The shortest interatomic distances of 12 crystals that contain indium were calculated with PBE in the unnamed plane-wave code and are tabulated below. Mean atomic masses derive from the formulas, not from the calculations.

```
crystal	structure	mean atomic mass (u)	shortest distance (Å)
InP	Pm-3n	72.90	2.593
InPd	CsCl type	110.62	2.863
InP	wurtzite	72.90	2.578
In2Au	cubic Laves	142.20	3.018
InS	Pnnm	73.44	2.545
InP	zinc blende	72.90	2.581
AlZnInO4	R3m	38.74	1.895
AgInTe2	chalcopyrite	119.47	2.813
InAs	zinc blende	94.87	2.679
Ti2InB2	P-6m2	46.43	1.779
InSb	wurtzite	118.29	2.870
In3SbTe2	Immm	120.24	3.050
```

Ti2InB2 has the smallest shortest interatomic distance (1.779 Å), and In3SbTe2 the largest (3.050 Å). A higher mean atomic mass tends to go with a larger shortest interatomic distance. The tendency does not hold for InS and InP (Pm-3n): the mean atomic mass of InS is higher (73.44 u against 72.90 u), while its shortest interatomic distance is smaller (2.545 Å against 2.593 Å).